The density of states near the Fermi level, mean nearest-neighbour distance, surface energy and work function of films with (111) faces that contain platinum

For 9 films with (111) faces that contain platinum, the table gives the density of states near the Fermi level, mean nearest-neighbour distance, surface energy and work function as PBEsol calculations in VASP 6.6.1 yield them.

```
crystal	crystal structure	film	DOS within 0.2 eV of the Fermi level (states/eV per atom)	mean nearest-neighbour distance (Å)	surface energy (J/m²)	work function (eV)
InPt3(111)	Cu3Au type	9.2 Å	0.9	2.774	1.54	4.99
ZnPt3(111)	Cu3Au type	6.7 Å	1.0	2.704	1.74	5.34
Co3Pt(111)	Cu3Au type	4.2 Å	1.0	2.416	2.16	5.20
MnPt3(111)	Cu3Au type	6.7 Å	1.1	2.710	2.03	5.39
VPt3(111)	Cu3Au type	8.9 Å	1.2	2.610	2.01	5.35
Fe3Pt(111)	Cu3Au type	10.6 Å	1.2	2.576	2.26	5.04
HgPt3(111)	Cu3Au type	4.6 Å	1.3	2.731	1.36	5.28
Pt(111)	fcc	11.4 Å	2.0	2.758	1.90	5.81
PrPt3(111)	Cu3Au type	4.7 Å	2.9	2.785	1.48	3.83
```

On the whole, the mean nearest-neighbour distance falls as the surface energy rises: where the surface energy is higher, the mean nearest-neighbour distance is mostly smaller. InPt3(111) and HgPt3(111) run against this trend: InPt3(111) has the higher surface energy (1.54 J/m² against 1.36 J/m²), yet its mean nearest-neighbour distance is larger, 2.774 Å against 2.731 Å. At the top of the range in surface energy stands Fe3Pt(111) with 2.26 J/m². At the bottom stands HgPt3(111) with 1.36 J/m².